The table below lists the density of states near the Fermi level and distance to the site's neighbours of 16 point defects in crystals that contain titanium, calculated with PBE in VASP.

| crystal | crystal structure | defect | DOS within 0.4 eV of the Fermi level (states/eV per atom) | mean distance to neighbours (Å) |
|---|---|---|---|---|
| TiTaAl6 | P4/mmm | Sn-doped, cell of 32 atoms | 0.3 | 2.904 |
| TiTaNbAl9 | Fmm2 | Ga-doped, cell of 36 atoms | 0.3 | 2.836 |
| Ti2Al3Ru3 | P-4m2 | Pt-doped, cell of 32 atoms | 0.6 | 2.808 |
| Ti2Al3Cu | Cm | 16.7% Zn | 0.8 | 2.790 |
| HfTiSi4 | Amm2 | 5% Ga | 0.3 | 2.683 |
| TiSi | Pnma | 6.25% Sc | 0.4 | 2.680 |
| HfTi4CN4 | R3m | 25% Se | 0.4 | 2.673 |
| HfTi2CN2 | P3m1 | Na-doped, cell of 24 atoms | 0.3 | 2.325 |
| ZrHfTiN3 | I4mm | 16.7% O | 0.4 | 2.294 |
| Ti2CN | R-3m | 25% Zr | 0.3 | 2.270 |
| TiO | Pm-3m | F-doped, cell of 24 atoms | 0.6 | 2.232 |
| Zr2HfTiN4 | P4/mmm | 25% W | 0.4 | 2.222 |
| ZrTi5N6 | P-3m1 | 5.56% B | 0.4 | 2.210 |
| Zr2HfTi2N5 | C2/m | 25% Ta | 0.4 | 2.208 |
| Ti4CN3 | R-3m | 8.33% O | 0.4 | 2.206 |
| ZrTi2VC4 | Pmmm | Nb-doped, cell of 32 atoms | 0.3 | 2.197 |

Whatever the density of states near the Fermi level, the distance to the site's neighbours varies without any evident dependence on it in this set. No crystal here exceeds Sn-doped TiTaAl6 in distance to the site's neighbours, and none falls below Nb-doped ZrTi2VC4, whose value of 2.197 Å compares with 2.904 Å for Sn-doped TiTaAl6. Averaged over the 4 crystals that contain aluminium, the distance to the site's neighbours is 2.834 Å, against 2.350 Å for the rest.